## Arsenic-doped crystals that contain germanium, calculated substitution energy and change in volume per atom

This table holds calculated substitution energy and change in volume per atom for 8 arsenic-doped crystals that contain germanium. The method is PBEsol, and the program is GPAW 26.7.0.

```
crystal,crystal structure,defect,substitution energy (eV),change in volume (%)
WSiGe,P4/nmm,"As-doped, cell of 24 atoms",1.002,0.90
Si5Ge7,R3,"As-doped, cell of 24 atoms",0.436,0.96
SiGe,R-3m,"As-doped, −1% biaxial strain in the (0001) plane, cell of 28 atoms",0.424,0.29
Si5Ge,I-4m2,"As-doped, cell of 30 atoms",0.411,0.11
Si2Ge,P3m1,"As-doped, cell of 48 atoms",0.389,0.17
Si6GeC,Pm,"As-doped, cell of 32 atoms",0.387,0.14
Ge3Sn,R3m,"As-doped, cell of 28 atoms",0.185,0.80
Hf3Ge2,P4/mbm,"As-doped, cell of 30 atoms",-0.499,-0.07
```

Crystals with a larger change in volume per atom mostly have a higher substitution energy as well. Compare As-doped Ge3Sn with As-doped Si5Ge. With 0.80 %, As-doped Ge3Sn has the larger change in volume per atom (against 0.11 %), yet its substitution energy of 0.185 eV is lower than the 0.411 eV of As-doped Si5Ge. Each defect is neutral, and its energy refers to exchange of atoms with the pure elements.